So far, 9 crystals of space group Pmm2 have been calculated with WC in SIESTA 5.4.2, and their effective electron mass and lattice parameter a are listed in the table. Unlike the other columns, the mean atomic mass comes from the formula and not from the calculations.

```json
[
  {"crystal": "MgZnTeSe", "mean atomic mass (u)": 74.06, "electron mass (mₑ)": 0.130, "a (Å)": 4.26},
  {"crystal": "CaZnSO", "mean atomic mass (u)": 38.38, "electron mass (mₑ)": 0.346, "a (Å)": 3.61},
  {"crystal": "CaMgAsI", "mean atomic mass (u)": 66.55, "electron mass (mₑ)": 0.205, "a (Å)": 4.49},
  {"crystal": "Zn2Cd2Te3Se", "mean atomic mass (u)": 102.17, "electron mass (mₑ)": 0.067, "a (Å)": 4.38},
  {"crystal": "Mg2Zn2Te3Se", "mean atomic mass (u)": 80.14, "electron mass (mₑ)": 0.127, "a (Å)": 4.36},
  {"crystal": "TaNb3N4", "mean atomic mass (u)": 64.46, "electron mass (mₑ)": 0.463, "a (Å)": 2.89},
  {"crystal": "Cd4TeS3", "mean atomic mass (u)": 84.18, "electron mass (mₑ)": 0.086, "a (Å)": 4.25},
  {"crystal": "Sr2ScTaO6", "mean atomic mass (u)": 49.71, "electron mass (mₑ)": 0.435, "a (Å)": 4.02},
  {"crystal": "Zn4TeSe2S", "mean atomic mass (u)": 72.39, "electron mass (mₑ)": 0.101, "a (Å)": 4.05}
]
```

Crystals with a higher mean atomic mass mostly have a smaller effective electron mass, though not in every case. The trend does not hold for TaNb3N4 and CaZnSO. Although TaNb3N4 has the higher mean atomic mass (64.46 u against 38.38 u), its effective electron mass is larger: 0.463 mₑ against 0.346 mₑ. For the rest of the table the mean effective electron mass is 0.362 mₑ, whereas the 5 crystals that contain tellurium average 0.102 mₑ. Among these crystals, TaNb3N4 has the largest effective electron mass (0.463 mₑ) and Zn2Cd2Te3Se the smallest (0.067 mₑ).